Effective electron mass and volume per atom for a set of crystals that contain tin

The effective electron mass and volume per atom of 11 crystals that contain tin are given in the table below. None of these values is measured: each was calculated with PBEsol in VASP.

```
crystal        structure  electron mass (mₑ)  volume per atom (Å³)
Cs2SnBrCl5          I4mm                0.50                 31.58
HfGeSn2O8          P-4m2                0.70                 26.90
Tl2Au2SnS4          Ibam                0.38                 24.64
SiSnS4               I-4                0.41                 24.55
Sr3HfSnO7           I4mm                0.43                 14.34
Ge2SnN4               Pm                0.19                 13.58
SiGeSn2N4             Cm                0.29                 13.14
In4Si2GeSnO14         Cm                0.28                 12.86
SiGeSnCO8           Imm2                0.37                 11.74
Zr3SnO8              R-3                0.85                 11.49
TiMn2SnO6             R3                0.43                 11.22
```

No clear trend links the volume per atom to the effective electron mass in this set of results. Taking the 6 crystals that contain oxygen on their own gives a mean volume per atom of 14.76 Å³, while the rest of the table averages 21.50 Å³.

These results do not show whether all of the crystals can be made in practice, and some of them have only been proposed on paper.